Maximum atomic spin moment and gap between filled and empty levels across point defects in crystals that contain silicon

Below are the maximum atomic spin moment and gap between filled and empty levels of 9 point defects in crystals that contain silicon, each calculated with r2SCAN+D3(BJ) using VASP 6.6.1. The crystal structures were relaxed beforehand with PBE.

```
crystal    crystal structure                                      defect  max. spin moment of an atom (μB)  gap between filled and empty levels (eV)
Si3Ge3N8                  C2   N vacancy (site 4 of 4), cell of 27 atoms                             0.238                                       0.4
Si3N4                 P6_3/m            N interstitial, cell of 29 atoms                             0.317                                       1.3
MgZnSi2N4                 Pc  Si vacancy (site 2 of 2), cell of 31 atoms                             0.579                                       0.4
Si5GeN8                   Pm  Si vacancy (site 2 of 5), cell of 27 atoms                             0.740                                       0.0
Si3GeO8                   C2                                     12.5% N                             0.600                                       2.0
SiO2                  P3_121                  Ga-doped, cell of 27 atoms                             0.179                                       0.0
SiGe5N8                   Pm  Ge vacancy (site 4 of 5), cell of 41 atoms                             0.666                                       0.5
Ca3SiO5                  R3m                  Cu-doped, cell of 27 atoms                             0.569                                       1.0
SiGe4SnN8                 P1   N vacancy (site 2 of 8), cell of 27 atoms                             0.181                                       0.1
```

I find no clear link between the maximum atomic spin moment and the gap between filled and empty levels for these crystals.